## Crystals that contain germanium and their calculated minimum direct gaps

For 17 crystals that contain germanium the table gives minimum direct gaps. The numbers were calculated with r2SCAN, run in VASP. Before these calculations, the structures had been relaxed with r2SCAN+rVV10. No calculation is needed for the mean atomic mass, since the formula fixes it.

```
crystal,minimum direct gap (eV),mean atomic mass (u)
GeH4 (P2_12_12_1),6.4,15.33
Sc2Ge2O5 (P-3m1),1.1,35.02
Zn3GeO4 (R3m),1.0,41.60
CdGeO2 (P4/nmm),1.9,54.26
Zn2GeSn3O6 (P4mm),1.8,54.63
GeSn3O4 (Cm),2.1,61.59
Ge3PbS4 (Pm),1.5,69.17
Ge5Sn3Se8 (P1),1.1,84.44
Ge3SnTeSe3 (Pm),0.8,87.64
Sc2GeTe4 (I-4m2),0.5,96.13
GeSnTeSe (Pm),0.9,99.48
Ge2Sb4Te5Se3 (Cm),0.5,107.66
InGeBi3Se7 (P3m1),0.8,113.93
GeSb2Te4 (R3m),0.3,118.08
Ge2BiSbTe5 (R3m),0.3,123.78
GeBiSbTe4 (R3m),0.4,130.54
GeSnBi4Te8 (C2/m),0.8,146.29
```

As the mean atomic mass goes up, the minimum direct gap mostly goes down. Take GeSn3O4 and Sc2Ge2O5: the mean atomic mass is higher for GeSn3O4 (61.59 u against 35.02 u), but the minimum direct gap is larger (2.1 eV against 1.1 eV). Split the table: the 8 crystals that contain tellurium average 0.6 eV in minimum direct gap, the remaining ones 2.0 eV.